Below you'll find 9 sheets that contain platinum with their band gap and ionisation energy. These are calculated values. The method was r2SCAN+D3(BJ), run in VASP.

| crystal | form | band gap (eV) | ionisation energy (eV) |
|---|---|---|---|
| PtSe2 | 2 layers | 0.645 | 5.257 |
| PtSeS | 4 layers | 0.544 | 5.762 |
| Pt2Se3S | single layer | 1.647 | 6.061 |
| Pt2SnSe4S2 | single layer | 1.935 | 6.262 |
| PtSnS4 | 2 layers | 1.259 | 6.321 |
| PdPt3S8 | single layer | 1.438 | 6.601 |
| PtSn2S6 | single layer | 1.740 | 6.613 |
| Pt2Sn3S10 | single layer | 2.005 | 6.660 |
| PtO2 | 4 layers | 1.683 | 7.251 |

Crystals with a higher ionisation energy mostly have a larger band gap as well. It is a tendency, not a strict rule. PtSnS4 and Pt2Se3S go against this. PtSnS4 has the higher ionisation energy, 6.321 eV against 6.061 eV. Yet its band gap is smaller, 1.259 eV against 1.647 eV.